**Calculated lattice parameter c and mean nearest-neighbour distance for crystals of the NiAs type**

For 20 crystals of the NiAs type, the table gives the lattice parameter c and mean nearest-neighbour distance as calculated with LDA in VASP 6.6.1.

| crystal | c (Å) | mean nearest-neighbour distance (Å) |
|---|---|---|
| SiC | 4.7151 | 2.020 |
| NiGe | 4.8252 | 2.384 |
| TiN | 5.0302 | 2.089 |
| MoSb | 5.1807 | 2.690 |
| NbC | 5.3010 | 2.226 |
| BAs | 5.4455 | 2.292 |
| TaN | 5.5390 | 2.187 |
| RuSi | 5.8812 | 2.405 |
| GaP | 6.0220 | 2.537 |
| SrO | 6.1027 | 2.527 |
| VP | 6.2140 | 2.356 |
| BaO | 6.4767 | 2.683 |
| GeSn | 6.9948 | 2.849 |
| GeTe | 7.1757 | 2.960 |
| LaS | 7.2693 | 2.919 |
| LaTe | 7.9358 | 3.206 |
| AlI | 8.5802 | 3.182 |
| AgRu | 9.2926 | 2.685 |
| LaI | 9.3522 | 3.240 |
| BaGe | 9.6009 | 3.360 |

Of all the crystals listed, BaGe has the largest mean nearest-neighbour distance (3.360 Å) and SiC the smallest (2.020 Å). On the whole, the lattice parameter c is larger where the mean nearest-neighbour distance is larger. Against this tendency, MoSb has a larger mean nearest-neighbour distance than VP (2.690 Å against 2.356 Å) and still a smaller lattice parameter c (5.1807 Å against 6.2140 Å). BaO and AgRu have nearly the same mean nearest-neighbour distance (2.683 Å and 2.685 Å), but clearly different values of lattice parameter c: 6.4767 Å and 9.2926 Å.